**Computed Poisson's ratio, Debye temperature and formation energy of crystals that contain tin**

This table lists the Poisson's ratio, Debye temperature and formation energy of 11 crystals that contain tin. All values were calculated with PET-OMat-S in UPET.

| crystal | structure | Poisson's ratio | elastic Debye temperature (K) | formation energy (eV/atom) |
|---|---|---|---|---|
| SiGe2SnS8 | C2 | 0.191 | 237.17 | -0.356 |
| Ge5Sn2C | R3m | 0.239 | 301.09 | 0.306 |
| Sn4TeSe2S5 | Cm | 0.248 | 233.55 | -0.326 |
| V2GeSnH2 | Pmm2 | 0.255 | 470.71 | -0.047 |
| La2Sn5Pb | Pmmm | 0.277 | 201.62 | -0.557 |
| La3Sn | Cu3Au type | 0.287 | 183.15 | -0.484 |
| SnPb3TeSe2S | Pmmm | 0.294 | 185.28 | -0.477 |
| Sn3PbSeS3 | P4/mmm | 0.298 | 229.81 | -0.443 |
| HfCuSn | P-62m | 0.305 | 269.85 | -0.211 |
| Ni3AuSn4 | Pmma | 0.352 | 234.95 | -0.220 |
| In2Cu9Sn | P-3m1 | 0.366 | 260.98 | 0.034 |

Crystals with a higher formation energy tend to have a higher Debye temperature as well. The tendency does not always hold. For Ge5Sn2C the formation energy is 0.306 eV/atom, for V2GeSnH2 it is -0.047 eV/atom. The Debye temperature of Ge5Sn2C is 301.09 K, which is lower than the 470.71 K of V2GeSnH2. Ge5Sn2C has the highest formation energy in the table, at 0.306 eV/atom. La2Sn5Pb has the lowest formation energy, at -0.557 eV/atom. Among the crystals that contain lead, 3 in all, the mean formation energy is -0.492 eV/atom. Among the others it is -0.163 eV/atom.